This section reports band gap, effective hole mass and mean nearest-neighbour distance of 7 crystals that contain gallium, computed with AM05 in VASP.

| crystal | band gap (eV) | hole mass (mₑ) | mean nearest-neighbour distance (Å) |
|---|---|---|---|
| YV2GaO8 (I-4) | 1.8 | 1.8 | 1.8066 |
| Al4GaBN6 (P3m1) | 3.6 | 0.8 | 1.8106 |
| Y2AlGa3N6 (Cm) | 1.7 | 1.2 | 1.9731 |
| MgAlGaSe4 (I-4) | 2.3 | 0.6 | 2.4348 |
| AlGa2As3 (Imm2) | 0.9 | 0.1 | 2.4559 |
| AlGa2InSb2AsP (Cm) | 0.4 | 0.1 | 2.4906 |
| Al3GaOs2 (C2) | 0.4 | 0.2 | 2.5732 |

A similar mean nearest-neighbour distance does not imply a similar effective hole mass: YV2GaO8 and Al4GaBN6 have mean nearest-neighbour distances of 1.8066 Å and 1.8106 Å, but effective hole masses of 1.8 mₑ and 0.8 mₑ. The mean nearest-neighbour distance and the effective hole mass broadly move in opposite directions: a larger mean nearest-neighbour distance usually comes with a smaller effective hole mass. A counterexample is Al3GaOs2 against AlGa2As3: its mean nearest-neighbour distance is larger (2.5732 Å against 2.4559 Å), but its effective hole mass of 0.2 mₑ is larger than the 0.1 mₑ of AlGa2As3.